Below are 9 crystals of space group P4mm with their shear modulus and elastic constant C13, each calculated with MACE-MPA-0 using MACE. Whether all of these crystals can be made does not follow from such calculations. Some exist only on paper.

```
crystal	shear modulus (GPa)	C13 (GPa)
NaLiFe2As2	34.14	49.60
NaLiFe2Sb2	9.47	29.14
RbKNb2O6	21.86	33.76
TiCo3Ru3Mo	99.96	192.12
Ti2V2SiGe	69.79	76.00
TaNbRu3W	71.80	169.55
NaLiFe2P2	36.67	25.15
Ti7Al4Cu3	54.37	108.56
Fe7Co3NiPd3	64.41	162.67
```

TiCo3Ru3Mo shows the highest elastic constant C13 in the table, at 192.12 GPa, while NaLiFe2P2 shows the lowest elastic constant C13, at 25.15 GPa. The elastic constant C13 and the shear modulus mostly rise together: a higher elastic constant C13 usually comes with a higher shear modulus.

One exception involves RbKNb2O6 and NaLiFe2P2. The elastic constant C13 of RbKNb2O6 (33.76 GPa) exceeds that of NaLiFe2P2 (25.15 GPa), while its shear modulus (21.86 GPa) is lower than that of NaLiFe2P2 (36.67 GPa). The 3 crystals that contain sodium have a mean elastic constant C13 of 34.63 GPa, the others a mean of 123.78 GPa.